# Films with (101) faces that contain nickel and their calculated mean nearest-neighbour distance and surface energy

We collect here the mean nearest-neighbour distance and surface energy of 10 films with (101) faces that contain nickel. Each value was computed with PET-OMat-S using UPET 0.3.1.

| crystal | crystal structure | film | mean nearest-neighbour distance (Å) | surface energy (J/m²) |
|---|---|---|---|---|
| Hf4NiP(101) | P4/mcc | 8.0 Å | 2.62 | 1.7 |
| Ta2Ni(101) | I4/mcm | 3.8 Å | 2.53 | 2.7 |
| KNi2Se2(101) | I4/mmm | 7.4 Å | 2.51 | 0.3 |
| BaNi2As2(101) | I4/mmm | 7.7 Å | 2.51 | 0.5 |
| NbNiGe2(101) | P4/nmm | 10.1 Å | 2.50 | 1.5 |
| Zr2Ni(101) | I4/mcm | 4.1 Å | 2.49 | 1.6 |
| FeNi(101) | P4/mmm | 12.1 Å | 2.49 | 2.1 |
| SrNi2As2(101) | I4/mmm | 11.4 Å | 2.48 | 0.6 |
| Ga2NiSe4(101) | I-42m | 9.8 Å | 2.37 | 0.4 |
| Ni2B(101) | I4/mcm | 8.1 Å | 2.04 | 2.3 |

Across the table, the surface energy is highest for Ta2Ni(101) and lowest for KNi2Se2(101). The two values are 2.7 J/m² and 0.3 J/m². Knowing the surface energy of a crystal in this table says little about its mean nearest-neighbour distance.